Table of densities of states near the Fermi level, crystals that contain tellurium

For 15 crystals that contain tellurium, densities of states near the Fermi level were computed. The method was LDA, and the program was GPAW 26.7.0. The table shows the results. The structures used here come from a relaxation with rev-vdW-DF2. That step came first. No calculation is needed for the mean atomic mass. The formula gives it.

| crystal | DOS within 0.2 eV of the Fermi level (states/eV per atom) | mean atomic mass (u) |
|---|---|---|
| Pt2SnTe6 (P-3m1) | 0.48 | 141.61 |
| ReTeSe (P-6m2) | 0.98 | 130.93 |
| SnPbTeSe2 (R3m) | 0.35 | 122.29 |
| MoSn2Te6 (C2/m) | 0.63 | 122.11 |
| MoSn2Te6 (R-3) | 0.63 | 122.11 |
| AlAuTeSe (P4/nmm) | 0.25 | 107.63 |
| Cd3SnTeSe3 (Pmmm) | 0.21 | 102.56 |
| VTe2 (P6_3mc) | 0.94 | 102.05 |
| CdSnTeS (Pmn2_1) | 0.08 | 97.69 |
| GeTe3S (Cm) | 0.30 | 97.50 |
| GaSbTeSe2 (Cm) | 0.19 | 95.41 |
| Te3SeC (Cm) | 0.28 | 94.76 |
| GaInTeSe2 (Cm) | 0.23 | 94.02 |
| Nb2Te2SeS (P3m1) | 1.17 | 92.01 |
| PTeF (P-6m2) | 0.43 | 59.19 |

Sorting by density of states near the Fermi level gives no clear order in the mean atomic mass. Nb2Te2SeS has the highest density of states near the Fermi level in the table, 1.17 states/eV per atom. The lowest density of states near the Fermi level belongs to CdSnTeS, with 0.08 states/eV per atom.

The calculations say nothing about whether each crystal can be made. Some of them exist only on paper.